## Results for crystals that contain zinc: volume per atom and maximum atomic spin moment

The volume per atom and maximum atomic spin moment of 16 crystals that contain zinc were computed in VASP at the PBE level and are listed here.

```json
[
  {"crystal": "Zn6Al4Co3 (P6_3/mmc)", "volume per atom (Å³)": 13.91, "max. spin moment of an atom (μB)": 0.00},
  {"crystal": "Zn6Ni7Ge2 (Fd-3m)", "volume per atom (Å³)": 12.70, "max. spin moment of an atom (μB)": 0.00},
  {"crystal": "ZnCoGe4 (I4/mcm)", "volume per atom (Å³)": 16.31, "max. spin moment of an atom (μB)": 0.00},
  {"crystal": "Ca2ZnNi2 (C2/c)", "volume per atom (Å³)": 19.38, "max. spin moment of an atom (μB)": 0.00},
  {"crystal": "Zn5Ni2Hg6 (I-43m)", "volume per atom (Å³)": 17.63, "max. spin moment of an atom (μB)": 0.00},
  {"crystal": "BaZnNi (Pnma)", "volume per atom (Å³)": 24.35, "max. spin moment of an atom (μB)": 0.00},
  {"crystal": "Ba4ZnNi (F-43m)", "volume per atom (Å³)": 38.33, "max. spin moment of an atom (μB)": 0.01},
  {"crystal": "ZnNi3Pt2 (C2/m)", "volume per atom (Å³)": 13.00, "max. spin moment of an atom (μB)": 0.47},
  {"crystal": "Lu8MnZn3 (P6_3mc)", "volume per atom (Å³)": 23.56, "max. spin moment of an atom (μB)": 1.51},
  {"crystal": "MnZnAl9Mo (P-6m2)", "volume per atom (Å³)": 16.06, "max. spin moment of an atom (μB)": 1.58},
  {"crystal": "CaZn2Co9 (R-3m)", "volume per atom (Å³)": 13.10, "max. spin moment of an atom (μB)": 1.68},
  {"crystal": "La5Zn11Fe4Ni2 (Cmmm)", "volume per atom (Å³)": 18.74, "max. spin moment of an atom (μB)": 1.81},
  {"crystal": "La3ZnFe2Ni (Amm2)", "volume per atom (Å³)": 21.71, "max. spin moment of an atom (μB)": 1.99},
  {"crystal": "Ta4MnZn3Al4 (Amm2)", "volume per atom (Å³)": 15.16, "max. spin moment of an atom (μB)": 2.12},
  {"crystal": "ZnCr4CdS8 (F-43m)", "volume per atom (Å³)": 18.84, "max. spin moment of an atom (μB)": 2.91},
  {"crystal": "Li8MnZnSi3 (R3c)", "volume per atom (Å³)": 14.56, "max. spin moment of an atom (μB)": 3.54}
]
```

The maximum atomic spin moment does not follow the volume per atom in any clear way here. For ZnCoGe4, the volume per atom is 16.31 Å³ and the maximum atomic spin moment 0.00 μB. For MnZnAl9Mo, these are 16.06 Å³ and 1.58 μB, close in the first but not in the second.